**Computed density and volume per atom across crystals of space group I-4**

For 11 crystals of space group I-4, density and volume per atom were computed with UPET at the PET-OMAD-S level and are collected below. Unlike the other columns, the mean atomic mass comes from the formula alone.

| crystal | density (g/cm³) | mean atomic mass (u) | volume per atom (Å³) |
|---|---|---|---|
| ZnAu2GeTe4 | 7.34 | 130.3 | 29.5 |
| AlGaInBiSb4 | 5.63 | 113.4 | 33.5 |
| VInHg2As4 | 6.96 | 108.3 | 25.9 |
| ZnAg2GeTe4 | 6.02 | 108.0 | 29.8 |
| ZnCu2GeTe4 | 6.02 | 96.9 | 26.8 |
| AlPSe4 | 4.08 | 62.3 | 25.3 |
| MgGa2SiAs4 | 4.41 | 61.4 | 23.1 |
| BeCdSn2P4 | 4.53 | 60.3 | 22.1 |
| BaCaW2O8 | 6.33 | 56.1 | 14.7 |
| AlGa4P5 | 3.79 | 46.1 | 20.2 |
| LiSiBO4 | 2.75 | 15.7 | 9.5 |

The data show a tendency for mean atomic mass to be higher where density is higher. An exception is BaCaW2O8, whose density of 6.33 g/cm³ exceeds that of AlGaInBiSb4 (5.63 g/cm³), yet whose mean atomic mass (56.1 u) is lower than that of AlGaInBiSb4 (113.4 u). The lower density of AlGaInBiSb4 compared with BaCaW2O8, despite heavier atoms, follows from the room its atoms occupy: the volume per atom is 33.5 Å³ against 14.7 Å³. Density is mean atomic mass divided by volume per atom.